For 8 point defects in crystals that contain phosphorus, change in volume per atom and distance to the site's neighbours were calculated with GAM, using VASP. The results are collected below.

<table>
<tr><th>crystal</th><th>crystal structure</th><th>defect</th><th>change in volume (%)</th><th>mean distance to neighbours (Å)</th></tr>
<tr><td>BP</td><td>wurtzite</td><td>Cl-doped, cell of 72 atoms</td><td>1.130</td><td>2.2605</td></tr>
<tr><td>ZnSnP2</td><td>I-42d</td><td>Ti-doped, cell of 40 atoms</td><td>-0.816</td><td>2.4010</td></tr>
<tr><td>CdSnP2</td><td>I-42d</td><td>Ga-doped, cell of 40 atoms</td><td>-1.117</td><td>2.4110</td></tr>
<tr><td>ZnCdSi2P4</td><td>I-4</td><td>Au-doped, cell of 40 atoms</td><td>-0.762</td><td>2.4555</td></tr>
<tr><td>Ga3InAs2P2</td><td>R3m</td><td>Ge-doped, cell of 32 atoms</td><td>1.242</td><td>2.5338</td></tr>
<tr><td>ZnP2</td><td>Pna2_1</td><td>Sb-doped, cell of 24 atoms</td><td>3.331</td><td>2.5359</td></tr>
<tr><td>Al4In4AsP7</td><td>P2</td><td>Sn-doped, cell of 32 atoms</td><td>2.773</td><td>2.7253</td></tr>
<tr><td>InP</td><td>rock salt</td><td>Sn-doped, cell of 54 atoms</td><td>1.868</td><td>3.0859</td></tr>
</table>

Distance to the site's neighbours and change in volume per atom mostly change together, with larger distances to the site's neighbours going along with larger changes in volume per atom. Compare Ga-doped CdSnP2 and Cl-doped BP. With 2.4110 Å, the distance to the site's neighbours of Ga-doped CdSnP2 is larger than the 2.2605 Å of Cl-doped BP, yet its change in volume per atom, -1.117 %, is smaller than 1.130 %. The mean change in volume per atom is 1.961 % among the 3 crystals that contain indium and 0.353 % among the others.